**Calculated refractive index, mean nearest-neighbour distance and birefringence of crystals that contain oxygen**

The table lists the refractive index, mean nearest-neighbour distance and birefringence of 16 crystals that contain oxygen. All values were calculated with r2SCAN in the unnamed plane-wave code.

```
crystal,structure,long-wavelength refractive index,mean nearest-neighbour distance (Å),"birefringence, extraordinary less ordinary index"
BaTiO3,R3m,2.292,2.05,-0.11
YV2AlO8,I-4,2.250,1.79,-0.15
KLiNb2O6,R3m,2.155,1.95,-0.12
YGaO3,R-3c,2.063,2.01,-0.08
Sr2NbAlO6,Fm-3m,2.058,2.09,0.00
Lu2O3,P-3m1,2.056,2.22,-0.05
AlIn3O6,R3,2.033,1.99,-0.05
Zn4SiSnO8,F-43m,2.022,1.88,0.00
SrSnO3,R-3c,1.991,2.15,-0.02
Ac2BrClO2,P4mm,1.976,2.77,-0.04
CdSiO3,R-3,1.950,1.86,0.12
Ba3SrO4,Pm-3m,1.949,2.73,0.00
CO2,P6_222,1.777,1.38,0.00
MgO2,Pa-3,1.688,1.68,0.00
Na3ClO,Pm-3m,1.629,2.42,0.00
SiO2,P3_121,1.544,1.61,0.01
```

For refractive index, BaTiO3 stands at the top with 2.292. SiO2 stands at the bottom with 1.544. Crystals with a higher birefringence tend to have a lower refractive index. An exception is Sr2NbAlO6. Its birefringence of 0.00 is higher than the -0.04 of Ac2BrClO2. Its refractive index of 2.058 is higher than the 1.976 of Ac2BrClO2. For the 3 crystals that contain aluminium, the refractive index averages 2.114. The remaining crystals average 1.930.